The table lists the work function and density of states near the Fermi level of 7 films with (001) faces, calculated with PBE in the unnamed code.

| crystal | crystal structure | film | work function (eV) | DOS within 0.2 eV of the Fermi level (states/eV per atom) |
|---|---|---|---|---|
| TaW2Mo(001) | – | 9 Å, Ta at the surface | 4.8 | 0.73 |
| ZrSi2(001) | Cmcm | 5.5 Å | 4.3 | 0.52 |
| TiCu(001) | – | 12 Å, Ti at the surface | 4.1 | 1.15 |
| NiPdSi2(001) | P2_1/m | 5.9 Å | 4.6 | 0.54 |
| Cr3Te4(001) | C2/m | 6.1 Å | 4.8 | 0.83 |
| TaW2(001) | Fmmm | 20.4 Å | 4.8 | 0.56 |
| NiSi(001) | Pnma | 11.2 Å | 4.5 | 0.40 |

At 1.15 states/eV per atom, the density of states near the Fermi level of TiCu(001) is the highest in the set. NiSi(001) has the lowest, 0.40 states/eV per atom. We see no clear trend linking the density of states near the Fermi level to the work function in these data.